This memo covers 6 crystals of space group Pmn2_1 that contain nickel. Their density of states near the Fermi level and mean nearest-neighbour distance come from PBEsol calculations run in VASP and are given in the table that follows.

| crystal | DOS within 0.2 eV of the Fermi level (states/eV per atom) | mean nearest-neighbour distance (Å) |
|---|---|---|
| GaNi2Sb | 0.31 | 2.42 |
| NiSnSb | 0.32 | 2.53 |
| TiNiGePb | 0.44 | 2.57 |
| NiIrSi2 | 0.17 | 2.35 |
| NiAuB | 0.18 | 2.07 |
| Al2CoNi | 0.65 | 2.42 |

The table shows a positive tendency between mean nearest-neighbour distance and density of states near the Fermi level. A larger mean nearest-neighbour distance mostly comes with a higher density of states near the Fermi level. A counterexample: NiSnSb (mean nearest-neighbour distance 2.53 Å, density of states near the Fermi level 0.32 states/eV per atom) and Al2CoNi (mean nearest-neighbour distance 2.42 Å, density of states near the Fermi level 0.65 states/eV per atom). The mean nearest-neighbour distance of NiSnSb is larger, yet its density of states near the Fermi level is lower.